**Crystals of space group P4_2/mnm: minimum direct gap, basal-plane lattice thermal conductivity at 300 K and lattice parameter a**

The minimum direct gap, basal-plane lattice thermal conductivity at 300 K and lattice parameter a of 8 crystals of space group P4_2/mnm were calculated with VASP at the r2SCAN level and are collected in the table. The mean atomic mass follows from the formula alone and needs no calculation.

| crystal | minimum direct gap (eV) | basal-plane lattice thermal conductivity at 300 K (W/(m K)) | a (Å) | mean atomic mass (u) |
|---|---|---|---|---|
| AlN | 4.54 | 212.9 | 5.282 | 20.5 |
| MgO | 4.18 | 72.5 | 5.490 | 20.2 |
| AlP | 2.21 | 45.7 | 6.634 | 29.0 |
| MgS | 4.08 | 17.8 | 6.809 | 28.2 |
| AlAs | 1.99 | 29.0 | 6.892 | 51.0 |
| MgSe | 3.29 | 9.2 | 7.154 | 51.6 |
| AlSb | 1.29 | 17.1 | 7.529 | 74.4 |
| MgTe | 3.08 | 5.3 | 7.787 | 76.0 |

In most cases a crystal with a higher basal-plane lattice thermal conductivity at 300 K has a smaller lattice parameter a. One exception is AlAs, whose basal-plane lattice thermal conductivity at 300 K of 29.0 W/(m K) is higher than the 17.8 W/(m K) of MgS, whilst its lattice parameter a, 6.892 Å, is larger than 6.809 Å. The basal-plane lattice thermal conductivity at 300 K ranges from 5.3 W/(m K) for MgTe to 212.9 W/(m K) for AlN.